Table of density of states near the Fermi level and mean nearest-neighbour distance for crystals of space group Pmm2

Here we compare 21 crystals of space group Pmm2. We calculate their density of states near the Fermi level and mean nearest-neighbour distance with PBEsol, using VASP. Unlike the other columns, the mean atomic mass is not a calculated result but follows from the formula.

```
crystal     DOS within 0.2 eV of the Fermi level (states/eV per atom)  mean nearest-neighbour distance (Å)  mean atomic mass (u)
VCr2MoN4                                                        0.522                                 2.04                  38.4
HfNb2VN4                                                        0.418                                 2.14                  58.9
GaIn3SbN3                                                       0.137                                 2.19                  72.2
TaNb3CN3                                                        0.372                                 2.21                  64.2
ZrMoSnC                                                         0.887                                 2.25                  79.5
CoNiSi2                                                         0.400                                 2.34                  43.4
GaAuAsP                                                         0.352                                 2.37                  93.1
Ge2SnPb3C2                                                      0.282                                 2.40                 113.7
MnCuAs                                                          0.631                                 2.44                  64.5
ZnFeCo2Ni4                                                      0.873                                 2.45                  59.2
Zn3AsP                                                          0.116                                 2.45                  60.4
AlGaB2Sb4                                                       0.296                                 2.48                  75.7
Fe2Ni4PtIr                                                      1.022                                 2.49                  91.7
Al4NiIrRu2                                                      0.215                                 2.52                  70.1
CoCu2Ag                                                         0.881                                 2.53                  73.5
NbV2WSi4                                                        0.571                                 2.55                  61.4
TiTa2NbSi4                                                      0.439                                 2.62                  76.9
AlGa3Bi3As                                                      0.069                                 2.65                 117.3
Ni2Pt2WMo3                                                      0.803                                 2.67                 122.4
In2CuAu4Sn                                                      0.337                                 2.75                 150.0
Hf5Nb                                                           0.895                                 2.87                 164.2
```

The mean nearest-neighbour distance does not follow the density of states near the Fermi level in any clear way across these crystals. With a density of states near the Fermi level of 0.887 states/eV per atom for ZrMoSnC and 0.895 states/eV per atom for Hf5Nb, the two are close. Their mean nearest-neighbour distance is not: 2.25 Å and 2.87 Å.